The table below lists the defect formation energy, gap between filled and empty levels and maximum shift of a host atom of 10 point defects in crystals that contain titanium, which I calculated with PBE in VASP.

| crystal | crystal structure | defect | defect formation energy (eV) | gap between filled and empty levels (eV) | max. shift of a host atom (Å) |
|---|---|---|---|---|---|
| Sr2HfTiO6 | I4/m | Ti-on-Hf antisite, cell of 40 atoms | 1.21 | 2.563 | 0.1 |
| Ba2TiPbO6 | P4mm | O interstitial, cell of 31 atoms | 1.02 | 0.222 | 0.8 |
| Zr2TiSnS8 | C2/m | S vacancy (next to 1 Sn and 2 Zr), cell of 23 atoms | 1.08 | 0.605 | 0.5 |
| TiMnO3 | R-3 | Mn-on-Ti antisite, cell of 40 atoms | 4.09 | 0.823 | 0.1 |
| Hf3TiO8 | I-42m | H interstitial, cell of 25 atoms | 2.05 | 0.017 | 0.4 |
| Ti2BrN2Cl | – | Br-on-Cl antisite, sheet, cell of 24 atoms | 0.36 | 0.588 | 0.0 |
| Sc2TiSiO7 | Cm | O interstitial, cell of 34 atoms | 1.01 | 3.628 | 0.9 |
| TiPbSO2 | P4mm | Ti-on-Pb antisite, cell of 30 atoms | -2.13 | 0.000 | 0.1 |
| Zr2HfTiO8 | I-4 | Zr interstitial, cell of 25 atoms | 2.28 | 0.207 | 0.3 |
| TiPtSi | I-4m2 | Pt vacancy, −0.8% biaxial strain in the (001) plane, cell of 23 atoms | 3.32 | 0.597 | 0.3 |

The gap between filled and empty levels and the defect formation energy do not appear to be related in any clear way here. Similar gap between filled and empty levels does not mean similar defect formation energy here: the Br-on-Cl antisite in Ti2BrN2Cl (0.588 eV, 0.36 eV) and the Pt vacancy in TiPtSi (0.597 eV, 3.32 eV). The O interstitial in Sc2TiSiO7 has the largest gap between filled and empty levels in the table, 3.628 eV, and the Ti-on-Pb antisite in TiPbSO2 has the smallest gap between filled and empty levels, 0.000 eV.

I treat the defects as neutral and take the energies for exchange of atoms with the pure elements.